Here we look at 14 crystals that contain strontium. For each one, the table gives the volume per atom, maximum atomic spin moment and formation energy, calculated with PBE using VASP.

| crystal | volume per atom (Å³) | max. spin moment of an atom (μB) | formation energy (eV/atom) |
|---|---|---|---|
| Sr2Ga6In4Ni (I4/mmm) | 22.70 | 0.0 | −0.325 |
| Sr4Ca3Ni3 (P6_3mc) | 31.84 | 0.0 | −0.010 |
| SrZn2Al2Co (Pmma) | 19.14 | 0.0 | −0.247 |
| SrCo3Ni2As3 (Cmcm) | 14.96 | 0.0 | −0.444 |
| Sr3Al4Co4 (I-43m) | 19.93 | 0.2 | −0.154 |
| SrFe3Ni6As5 (P6_3/mmc) | 14.50 | 0.3 | −0.345 |
| BaSrVSnO6 (P3m1) | 15.68 | 0.9 | −2.249 |
| Na2SrV4 (Ima2) | 26.34 | 1.1 | 0.750 |
| Sr8Co3Rh2 (P4mm) | 30.90 | 1.4 | 0.310 |
| SrCo9Sn2 (P4/mbm) | 14.15 | 1.5 | 0.052 |
| Sr2ZrFeO6 (Fm-3m) | 12.52 | 1.7 | −2.620 |
| Sr2YRuO6 (R-3) | 14.02 | 2.0 | −2.473 |
| SrFe3Ge (P4/nmm) | 17.60 | 2.2 | 0.129 |
| Sr3Mn6Si2 (I-42m) | 19.49 | 3.4 | 0.147 |

The formation energy spans a range from −2.620 eV/atom for Sr2ZrFeO6 up to 0.750 eV/atom for Na2SrV4. These are the lowest and highest values in the table. In this table, a higher formation energy mostly comes with a larger volume per atom. We should read this as a tendency, since not every pair of crystals follows it. SrCo9Sn2 does not follow this pattern. Its formation energy of 0.052 eV/atom is higher than the −0.325 eV/atom of Sr2Ga6In4Ni, yet its volume per atom, 14.15 Å³, is smaller than that of Sr2Ga6In4Ni (22.70 Å³). We can split the table into two groups. The 3 crystals that contain oxygen have an average formation energy of −2.447 eV/atom, and the other crystals average −0.012 eV/atom.